The entries in the table are the maximum gap near the Fermi level and maximum atomic spin moment of 16 point defects in crystals that contain antimony, computed with HSE06 in VASP. These calculations start from structures relaxed with PBE, not with the method used for the properties themselves.

```
crystal      crystal structure                                           defect  max. gap near the Fermi level (eV)  max. spin moment of an atom (μB)
Al3Ga3SbAs5               P3m1       As vacancy (site 2 of 5), cell of 35 atoms                               0.358                              0.07
GaInSb2                  P-4m2                       Ru-doped, cell of 32 atoms                               0.375                              0.04
AlInSbAs                  Pmm2              Sb-on-Al antisite, cell of 32 atoms                               0.410                              0.00
Sb2Te3                       –                                  5.56% Si, sheet                               0.497                              0.14
In4Sb3As                 P-43m              As-on-In antisite, cell of 32 atoms                               0.507                              0.00
GaInSbAs                   R3m                     As vacancy, cell of 27 atoms                               0.735                              0.06
BiSbTe3                      –       Te-on-Bi antisite, sheet, cell of 35 atoms                               0.780                              0.08
Al4SbAsP2                   Pm                                         12.5% Si                               0.813                              0.15
Ca3SbAs                   Pmm2  5.56% La, −1% biaxial strain in the (001) plane                               0.844                              0.05
Sb2TeSe2                     –                                  14.3% As, sheet                               0.878                              0.09
ScAlSb2                    R3m                       Zr-doped, cell of 28 atoms                               0.922                              0.28
AlSb               zinc blende              Al-on-Sb antisite, cell of 32 atoms                               1.014                              0.12
NaSbSeS                    R3m                 H interstitial, cell of 29 atoms                               1.126                              0.06
Cs2BiSbO4                   C2                                            25% N                               1.392                              0.35
SrSb2O6                  P-31m                     Sb vacancy, cell of 26 atoms                               1.400                              0.66
K2BiSbO6                    R3                       Ge-doped, cell of 40 atoms                               1.652                              0.17
```

If the crystals are compared in pairs, the one with the larger maximum atomic spin moment mostly has the larger maximum gap near the Fermi level too. An exception is found in Sb2Te3 with 5.56% Si and the H interstitial in NaSbSeS, where the crystal with the larger maximum atomic spin moment, Sb2Te3 with 5.56% Si (0.14 μB against 0.06 μB), has the smaller maximum gap near the Fermi level, 0.497 eV against 1.126 eV.